**Point defects in crystals that contain germanium, gap between filled and empty levels and maximum atomic spin moment**

The 10 point defects in crystals that contain germanium in the table are listed with their gap between filled and empty levels and maximum atomic spin moment. These were obtained from calculations with PBE0 in VASP. Before these calculations, the structures were relaxed with PBEsol.

```
crystal     crystal structure                                                                  defect  gap between filled and empty levels (eV)  max. spin moment of an atom (μB)
ZnCu2GeTe4                I-4                         25% Co, +0.8% biaxial strain in the (001) plane                                     0.000                               2.1
Zr2SiGeO8                 I-4                              Zr vacancy (site 2 of 2), cell of 23 atoms                                     0.000                               0.7
GeSnO4                   Cmmm                                               N-doped, cell of 24 atoms                                     3.619                               0.6
Si3GeO8                  C2/m                                               N-doped, cell of 36 atoms                                     3.657                               0.6
Ti3GeO8                  C222                                                                 4.17% N                                     3.010                               0.5
Si2GeN4                  Imma                                            Ge vacancy, cell of 27 atoms                                     0.000                               0.5
ZnGeN2                    R3m  Zn vacancy, −0.8% biaxial strain in the (0001) plane, cell of 27 atoms                                     1.754                               0.4
Ge3N4                   I-43d                                        N interstitial, cell of 29 atoms                                     2.405                               0.4
Hf2GeO6                  C222                                              Al-doped, cell of 36 atoms                                     1.401                               0.2
GeSnSe4                   I-4                                                                12.5% Al                                     0.777                               0.0
```

The 5 crystals that contain oxygen have a mean gap between filled and empty levels of 2.337 eV. The others have a mean of 0.987 eV. Between the gap between filled and empty levels and the maximum atomic spin moment there is no clear relation in this data.